**Density and volume per atom of crystals that contain cadmium, calculated values**

This brief covers 12 crystals that contain cadmium. Their density and volume per atom, as listed in the table, were calculated with PBEsol in VASP 6.6.1. The mean atomic mass is not a calculated result but follows directly from the chemical formula.

```
crystal	structure	density (g/cm³)	volume per atom (Å³)	mean atomic mass (u)
Mg4CdTe5	R3m	4.2	33.6	84.8
Mg2Cd2HgSe5	R3m	5.2	27.6	86.9
CdCuAgSnSe4	I-4	5.8	25.6	89.8
GaInCdS4	P222	4.3	23.7	60.7
CdAs	Pbca	6.7	23.4	93.7
Mg4CdS5	P3m1	2.7	23.0	37.0
ZnBeCdSe3	P3m1	5.2	22.3	70.6
MgCd	R-3m	5.3	21.3	68.4
SrCd2O3	Cmmm	6.2	16.1	60.1
CdSeO3	R-3c	5.5	14.3	47.9
ZnCdO2	P-4m2	6.3	13.9	52.4
ZrTiCd2O6	P4/mmm	6.1	12.6	46.0
```

The table shows a tendency for mean atomic mass and volume per atom to increase together: where the mean atomic mass is higher, the volume per atom is mostly larger. CdAs and Mg4CdTe5 run against this tendency. The mean atomic mass of CdAs is higher (93.7 u against 84.8 u), yet its volume per atom is smaller (23.4 Å³ against 33.6 Å³). The comparison of SrCd2O3 with Mg4CdS5 yields a further exception. Of the two, SrCd2O3 has the higher mean atomic mass, 60.1 u as opposed to 37.0 u. Its volume per atom, however, is smaller: 16.1 Å³ for SrCd2O3 against 23.0 Å³ for Mg4CdS5. Among the crystals listed, Mg4CdTe5 has the largest volume per atom (33.6 Å³) and ZrTiCd2O6 the smallest (12.6 Å³).